Selected selenium-doped crystals: calculated maximum gap near the Fermi level and maximum atomic spin moment

For each of 9 selenium-doped crystals, the table gives the maximum gap near the Fermi level and maximum atomic spin moment as calculated with PBE in SIESTA. The atomic positions and cell shapes come from an earlier relaxation with PBEsol.

| crystal | crystal structure | defect | max. gap near the Fermi level (eV) | max. spin moment of an atom (μB) |
|---|---|---|---|---|
| LiF | rock salt | Se-doped, cell of 32 atoms | 5.0 | 0.67 |
| LuYO2F2 | R3m | Se-doped, cell of 24 atoms | 4.4 | 0.69 |
| CsI | rock salt | Se-doped, cell of 32 atoms | 3.4 | 0.90 |
| KZn2BCl2O3 | R32 | Se-doped, cell of 36 atoms | 3.1 | 0.83 |
| PbClF | Pmmn | Se-doped, −2% biaxial strain in the (100) plane, cell of 24 atoms | 2.3 | 0.42 |
| Si2GeN4 | Pm | Se-doped, cell of 28 atoms | 1.4 | 0.24 |
| CrH12IN4Cl2 | C2/m | Se-doped, cell of 40 atoms | 1.3 | 2.78 |
| NaNO2 | Imm2 | Se-doped, cell of 32 atoms | 0.9 | 0.47 |
| MnHg2S3 | I-4m2 | Se-doped, cell of 24 atoms | 0.3 | 4.12 |

Se-doped LiF has the largest maximum gap near the Fermi level in the table, 5.0 eV. The smallest is that of Se-doped MnHg2S3, 0.3 eV. Sorting by maximum atomic spin moment does not bring the values of maximum gap near the Fermi level into any recognizable order. Mean maximum gap near the Fermi level: 3.9 eV for the 3 crystals that contain fluorine, 1.7 eV for the rest.